We calculated the shear modulus, mean nearest-neighbour distance, formation energy and bulk modulus of 12 crystals of three elements with SevenNet-0, using SevenNet. The table shows the results.

| crystal | shear modulus (GPa) | mean nearest-neighbour distance (Å) | formation energy (eV/atom) | bulk modulus (GPa) |
|---|---|---|---|---|
| BaGa4Sn (P3m1) | 5.0 | 2.8818 | −0.31 | 34.0 |
| LaMnAs (P4/nmm) | 19.4 | 2.7340 | −0.73 | 49.9 |
| Na8HfO6 (R-3) | 27.3 | 2.2461 | −1.75 | 61.3 |
| Si5GeSn2 (P-42m) | 26.7 | 2.4423 | 0.10 | 65.3 |
| MgZnO2 (Cmmm) | 34.4 | 1.9739 | −2.04 | 112.5 |
| Ru2AsP (Pmn2_1) | 36.7 | 2.4012 | −0.45 | 145.3 |
| YInN2 (C2/m) | 72.1 | 2.3737 | −0.77 | 149.5 |
| NbInO4 (P2/c) | 51.5 | 1.9815 | −2.21 | 153.1 |
| TiAu4Pt4 (Cm) | 26.1 | 2.7671 | −0.29 | 184.5 |
| Ti2NbN3 (C2/m) | 98.0 | 2.1339 | −1.51 | 265.2 |
| Nb3MoN4 (P-6m2) | 67.0 | 2.1959 | −0.78 | 277.8 |
| Mn2NiIr (C2/m) | 71.5 | 2.4781 | −0.01 | 343.2 |

The mean nearest-neighbour distance and the formation energy tend to rise together: a larger mean nearest-neighbour distance usually goes with a higher formation energy. BaGa4Sn goes against this tendency: its mean nearest-neighbour distance is larger than that of Si5GeSn2 (2.8818 Å against 2.4423 Å), yet its formation energy is lower (−0.31 eV/atom against 0.10 eV/atom). The mean nearest-neighbour distance of BaGa4Sn, 2.8818 Å, is the largest value in the table, and that of MgZnO2, 1.9739 Å, is the smallest.